Computed values of lattice parameter a and formation energy for crystals of space group P31m

For this report, the lattice parameter a and formation energy of 8 crystals of space group P31m were calculated with PBE using the unnamed plane-wave code, and the results are collected in the following table.

| crystal | a (Å) | formation energy (eV/atom) |
|---|---|---|
| Al5GaP6 | 6.73 | -0.60 |
| AlGa5P6 | 6.73 | -0.46 |
| Ga6PN5 | 5.77 | -0.34 |
| Al6Sb3AsP2 | 7.20 | -0.31 |
| Al3In3Sb2As3P | 7.42 | -0.27 |
| Ga6Sb3As2P | 7.26 | -0.21 |
| Ga6Sb3AsP2 | 7.21 | -0.21 |
| In6Sb3AsP2 | 7.74 | -0.13 |

The lattice parameter a and the formation energy appear to be linked, since a larger lattice parameter a generally comes with a higher formation energy in this set. One exception can be seen when comparing Al5GaP6 with Ga6PN5. Although Al5GaP6 has the larger lattice parameter a (6.73 Å against 5.77 Å), its formation energy of -0.60 eV/atom is lower than that of Ga6PN5, which is -0.34 eV/atom. Calculations like these do not establish whether all of the crystals can be made in practice, and some of them exist only on paper.